### Elastic constant C33 and shear modulus of crystals of three elements

This table holds calculated elastic constant C33 and shear modulus for 9 crystals of three elements. The calculations used MACE-MPA-0 and were run in MACE. Mean atomic mass comes from the chemical formula, not from the calculations.

```
crystal	structure	mean atomic mass (u)	C33 (GPa)	shear modulus (GPa)
Mg4CdO5	R-3m	29	293.68	88
Ca3Zn2O5	R-3m	33	237.09	37
WSiC2	P-4m2	59	323.60	70
MnCoAs	P-62m	63	198.60	59
Zr2WC3	I4/mmm	67	653.93	200
AlGa4As5	R3m	68	129.85	34
Cu4SnAs	P4mm	75	150.40	23
Sc2CoPb	P4/mmm	89	103.17	31
KDyTe2	R-3m	114	45.76	17
```

The shear modulus ranges from 17 GPa for KDyTe2 to 200 GPa for Zr2WC3. Crystals with a higher shear modulus mostly have a higher elastic constant C33 as well. The tendency does not hold for Mg4CdO5 and WSiC2. Here Mg4CdO5 has the higher shear modulus, 88 GPa against 70 GPa, but a lower elastic constant C33, 293.68 GPa against 323.60 GPa.